## Maximum gap near the Fermi level and defect formation energy in point defects in crystals that contain gallium

This table covers 8 point defects in crystals that contain gallium. It gives their maximum gap near the Fermi level and defect formation energy, calculated with PBE+D3(BJ). The program was VASP.

```
crystal    crystal structure                                            defect  max. gap near the Fermi level (eV)  defect formation energy (eV)
GaInSe2                P-6m2       Se vacancy (next to 3 In), cell of 31 atoms                               0.341                         2.001
Ga8Se5S3                  Cm        Se vacancy (site 1 of 5), cell of 31 atoms                               0.342                         2.874
GaIn3Se3S               P3m1                Se-on-S antisite, cell of 32 atoms                               0.379                         0.228
Ga4TeSeS2               P3m1  Te-on-S antisite (site 1 of 2), cell of 32 atoms                               0.514                         0.817
GaSe                     R3m                  H interstitial, cell of 29 atoms                               0.612                         1.480
Ga4Se3S                 P3m1  S-on-Se antisite (site 2 of 3), cell of 32 atoms                               0.932                        -0.326
GaInS2                   R3m                  O interstitial, cell of 29 atoms                               1.248                        -0.607
Ga3InS4                 P3m1                  O interstitial, cell of 33 atoms                               1.330                        -2.254
```

As a rule, the defect formation energy is lower where the maximum gap near the Fermi level is larger. The rule is not strict. Not every pair fits. For the H interstitial in GaSe the maximum gap near the Fermi level is 0.612 eV and the defect formation energy is 1.480 eV. For the Se-on-S antisite in GaIn3Se3S they are 0.379 eV and 0.228 eV. The defect formation energy of the H interstitial in GaSe is higher, although its maximum gap near the Fermi level is larger. Split the table. The 4 crystals that contain indium average -0.158 eV in defect formation energy. The others average 1.211 eV. The defects are neutral. Their energies refer to atoms exchanged with the pure elements.